For 8 crystals of three elements, the table gives the minimum direct gaps. These are calculated values, obtained with HSE03 in VASP. We did not relax the structures with the same method: that step had already been done with PBE. Unlike the other columns, the mean atomic mass needs no calculation of this kind, since the formula alone fixes it.

\begin{tabular}{lrrr}
\hline
crystal & structure & mean atomic mass (u) & minimum direct gap (eV) \\
\hline
Zn2SeS & P3m1 & 60 & 2.308 \\
HfGeO4 & Cmmm & 53 & 2.906 \\
Ce2ZrO6 & I4/mmm & 52 & 3.288 \\
Rb2ZrF6 & P-3m1 & 42 & 8.718 \\
ScInO3 & R3c & 42 & 3.971 \\
Si3GeO8 & C2 & 24 & 6.106 \\
TiSi3O8 & C2 & 22 & 5.956 \\
Li2SiO3 & Cmc2\_1 & 15 & 6.963 \\
\hline
\end{tabular}

The minimum direct gap is largest for Rb2ZrF6, at 8.718 eV, and smallest for Zn2SeS, at 2.308 eV. If we compare two crystals, the one with the larger minimum direct gap will in most cases have the lower mean atomic mass. One exception: Rb2ZrF6 has a larger minimum direct gap than TiSi3O8 (8.718 eV against 5.956 eV), while its mean atomic mass is higher (42 u against 22 u).